## Debye temperature and elastic constant C44 of crystals that contain copper

The Debye temperature and elastic constant C44 of 14 crystals that contain copper, calculated at the PBE level with GPAW, are listed in the table. Unlike the other quantities, the mean atomic mass is fixed by the chemical formula and requires no calculation.

```json
[
  {"crystal": "CuRh2Sn (Heusler)", "elastic Debye temperature (K)": 329, "mean atomic mass (u)": 97.0, "C44 (GPa)": 96},
  {"crystal": "Cu3Au (Cu3Au type)", "elastic Debye temperature (K)": 276, "mean atomic mass (u)": 96.9, "C44 (GPa)": 64},
  {"crystal": "CuI (wurtzite)", "elastic Debye temperature (K)": 175, "mean atomic mass (u)": 95.2, "C44 (GPa)": 12},
  {"crystal": "BaCuRuAs2 (I-4m2)", "elastic Debye temperature (K)": 220, "mean atomic mass (u)": 90.4, "C44 (GPa)": 29},
  {"crystal": "CuMo (P4/mmm)", "elastic Debye temperature (K)": 331, "mean atomic mass (u)": 79.7, "C44 (GPa)": 116},
  {"crystal": "Cu4Br3Cl (Pm-3m)", "elastic Debye temperature (K)": 166, "mean atomic mass (u)": 66.2, "C44 (GPa)": 13},
  {"crystal": "AlCuSe2 (I-42d)", "elastic Debye temperature (K)": 293, "mean atomic mass (u)": 62.1, "C44 (GPa)": 39},
  {"crystal": "MnCu3 (Cu3Au type)", "elastic Debye temperature (K)": 348, "mean atomic mass (u)": 61.4, "C44 (GPa)": 77},
  {"crystal": "CuAgCl2 (P4/mmm)", "elastic Debye temperature (K)": 136, "mean atomic mass (u)": 60.6, "C44 (GPa)": 7},
  {"crystal": "Cu3AgSO (R3m)", "elastic Debye temperature (K)": 162, "mean atomic mass (u)": 57.8, "C44 (GPa)": 11},
  {"crystal": "CuCl (zinc blende)", "elastic Debye temperature (K)": 197, "mean atomic mass (u)": 49.5, "C44 (GPa)": 15},
  {"crystal": "CuCl (wurtzite)", "elastic Debye temperature (K)": 199, "mean atomic mass (u)": 49.5, "C44 (GPa)": 9},
  {"crystal": "CuS (zinc blende)", "elastic Debye temperature (K)": 253, "mean atomic mass (u)": 47.8, "C44 (GPa)": 26},
  {"crystal": "AlCuNCl (P3m1)", "elastic Debye temperature (K)": 430, "mean atomic mass (u)": 35.0, "C44 (GPa)": 18}
]
```

The highest elastic constant C44 is found for CuMo (116 GPa), the lowest for CuAgCl2 (7 GPa). As a general tendency, crystals whose elastic constant C44 is higher also have a higher Debye temperature. This tendency is not followed by Cu3Au and AlCuNCl. Although the elastic constant C44 of Cu3Au is higher (64 GPa against 18 GPa), its Debye temperature of 276 K is lower than the 430 K of AlCuNCl. Another deviation is observed for Cu4Br3Cl relative to CuCl (wurtzite). The elastic constant C44 of Cu4Br3Cl is higher, at 13 GPa compared with 9 GPa, whereas its Debye temperature is lower, at 166 K compared with 199 K. When the crystals are divided according to whether they contain chlorine, mean elastic constants C44 of 12 GPa (for the 5 that do) and 52 GPa (for the others) are obtained.

Whether all of these crystals can be synthesised is not established by calculations of this kind, and some are known only in theory.